Computed effective hole mass and effective electron mass for crystals of space group P3m1

The table below lists effective hole mass and effective electron mass for 9 crystals of space group P3m1, calculated with PBE in VASP. All calculations use structures relaxed previously with PBEsol. Unlike the other columns, mean atomic mass follows from the formula and was not calculated.

| crystal | hole mass (mₑ) | electron mass (mₑ) | mean atomic mass (u) |
|---|---|---|---|
| TiSiC2 | 1.82 | 0.887 | 25 |
| Ba2Sr3Ta2Nb2O15 | 1.44 | 0.776 | 55 |
| GaAlP2 | 0.33 | 0.290 | 40 |
| ScAl2InN4 | 0.60 | 0.290 | 34 |
| Al3InN4 | 0.73 | 0.262 | 31 |
| Mg8SeS7 | 0.73 | 0.255 | 31 |
| Zn2CdHgS4 | 0.34 | 0.117 | 72 |
| MgCd2Se3 | 0.27 | 0.107 | 81 |
| GaAlAs2 | 0.17 | 0.071 | 62 |

As a rule, effective hole mass and effective electron mass go up together here: a larger effective hole mass mostly comes with a larger effective electron mass. The tendency breaks for Mg8SeS7 and GaAlP2. Although the effective hole mass of Mg8SeS7 (0.73 mₑ) is larger than that of GaAlP2 (0.33 mₑ), the effective electron mass of Mg8SeS7 (0.255 mₑ) is smaller than that of GaAlP2 (0.290 mₑ). Of all entries, TiSiC2 has the largest effective electron mass, at 0.887 mₑ. GaAlAs2 has the smallest, at 0.071 mₑ.